**Computed density of states near the Fermi level and formation energy of crystals that contain hafnium**

Calculations with PBEsol in Quantum ESPRESSO 7.5 gave the density of states near the Fermi level and formation energy shown here. The table contains 6 crystals that contain hafnium. The mean atomic mass follows directly from the formula of each crystal.

| crystal | structure | DOS within 0.2 eV of the Fermi level (states/eV per atom) | mean atomic mass (u) | formation energy (eV/atom) |
|---|---|---|---|---|
| HfSiCN | P4/mmm | 0.27 | 58.1 | -0.34 |
| ZrHfTi2N4 | Pmm2 | 0.27 | 52.7 | -1.85 |
| ZrHf2TiN4 | R3m | 0.31 | 69.0 | -1.94 |
| HfN | zinc blende | 0.32 | 96.2 | -1.60 |
| HfTiGe2 | Amm2 | 0.45 | 92.9 | -0.53 |
| Hf3VC2N2 | P3m1 | 0.73 | 79.8 | -0.77 |

Knowing the formation energy of a crystal here gives no clear hint about its density of states near the Fermi level. The largest value of the formation energy is -0.34 eV/atom, for HfSiCN. The smallest is -1.94 eV/atom, for ZrHf2TiN4.